We calculated the band gap, effective electron mass and formation energy of 8 crystals of four elements with LDA, using the unnamed plane-wave code, and the results are listed below.

| crystal | structure | band gap (eV) | electron mass (mₑ) | formation energy (eV/atom) |
|---|---|---|---|---|
| Tl4GeSnF12 | P-3m1 | 4.014 | 0.615 | −2.3837 |
| ScAl2BiO6 | P4/mmm | 1.998 | 0.554 | −2.8102 |
| TaPb2BiO6 | Amm2 | 1.304 | 0.499 | −1.9036 |
| Ga3InCu4O8 | C2/m | 0.909 | 0.488 | −1.4951 |
| SrCaZr2O6 | P4/mmm | 3.305 | 0.482 | −3.5204 |
| TaSn2BiO6 | I4/m | 1.039 | 0.355 | −1.8763 |
| Mg8Te2Se3S3 | P3m1 | 1.311 | 0.215 | −1.2125 |
| Ga3InSbP3 | R3m | 0.303 | 0.101 | −0.2288 |

Tl4GeSnF12 comes out on top in band gap, at 4.014 eV, while Ga3InSbP3 sits at the bottom with 0.303 eV. On the whole, a higher formation energy goes with a smaller band gap in this table. Expect some exceptions. Not every pair follows this. For Mg8Te2Se3S3 the formation energy is −1.2125 eV/atom and the band gap is 1.311 eV. For TaSn2BiO6 they are −1.8763 eV/atom and 1.039 eV. So the higher formation energy here comes with the larger band gap.

Band gaps calculated with LDA are usually smaller than measured ones.